**Films that contain yttrium: work function, density of states near the Fermi level and surface energy**

This table summarizes work function, density of states near the Fermi level and surface energy of 13 films that contain yttrium, as computed at the r2SCAN level with GPAW 26.7.0.

| crystal | crystal structure | film | work function (eV) | DOS within 0.2 eV of the Fermi level (states/eV per atom) | surface energy (J/m²) |
|---|---|---|---|---|---|
| YCuAs2(100) | P4/nmm | 7.7 Å | 4.0 | 0.2 | 1.14 |
| YRh2Si2(100) | I4/mmm | 6.0 Å | 4.2 | 0.6 | 2.04 |
| YRu2Si2(100) | I4/mmm | 4.1 Å | 4.3 | 0.9 | 2.33 |
| YNi2B2C(100) | I4/mmm | 3.5 Å | 4.3 | 0.5 | 2.30 |
| Y4HfN5(110) | I4/m | 21.3 Å | 1.9 | 0.2 | 1.86 |
| YGa3(111) | Cu3Au type | 9.7 Å | 3.9 | 0.4 | 0.98 |
| YB2(11-20) | P6/mmm | 11.5 Å | 2.9 | 0.4 | 2.09 |
| YNi(010) | Pnma | 8.2 Å | 3.4 | 0.7 | 1.38 |
| Y2C(11-20) | R-3m | 5.3 Å | 3.0 | 0.9 | 1.50 |
| YGaPt(10-10) | P-62m | 12.6 Å | 3.3 | 0.6 | 1.56 |
| YAg(110) | CsCl type | 7.6 Å | 3.3 | 0.9 | 1.09 |
| YOs2(10-10) | P6_3/mmc | 13.6 Å | 3.1 | 1.1 | 2.23 |
| YTi2S4I(101) | P4/mmm | 12.4 Å | 4.8 | 0.5 | 0.26 |

Among all entries, YTi2S4I(101) has the largest work function at 4.8 eV, while Y4HfN5(110) has the smallest at 1.9 eV. Across these crystals, surface energy does not follow work function in any evident way.